Computed volume per atom, formation energy and density for crystals of three elements

For 7 crystals of three elements we calculated the volume per atom, formation energy and density with SevenNet-0, using SevenNet. The results are collected in the table below.

| crystal | volume per atom (Å³) | formation energy (eV/atom) | density (g/cm³) |
|---|---|---|---|
| ZrHf3O8 (Immm) | 12.87 | -3.510 | 8.1 |
| CsAuF2 (R-3m) | 20.90 | -1.377 | 7.3 |
| Al5Cu3Au2 (C2/m) | 15.46 | -0.283 | 7.7 |
| NbAsP (Cm) | 17.64 | -0.586 | 6.2 |
| Ru8SiGe3 (P-6m2) | 14.05 | -0.152 | 10.4 |
| K3ScI6 (Fm-3m) | 48.47 | -1.468 | 3.2 |
| ZnPb2F6 (I4/mmm) | 14.58 | -2.294 | 7.5 |

Broadly speaking, the volume per atom and the density move in opposite directions: where the former is larger, the latter is usually lower. The comparison of CsAuF2 with NbAsP runs counter to this trend. Although CsAuF2 has the larger volume per atom of the two (20.90 Å³ against 17.64 Å³), its density is higher (7.3 g/cm³ against 6.2 g/cm³). Of CsAuF2 and NbAsP, the former occupies more volume per atom yet is denser. The difference lies in the mean atomic mass, which is 92 u for CsAuF2 and 66 u for NbAsP. The highest density in the table is that of Ru8SiGe3 (10.4 g/cm³), and the lowest is that of K3ScI6 (3.2 g/cm³).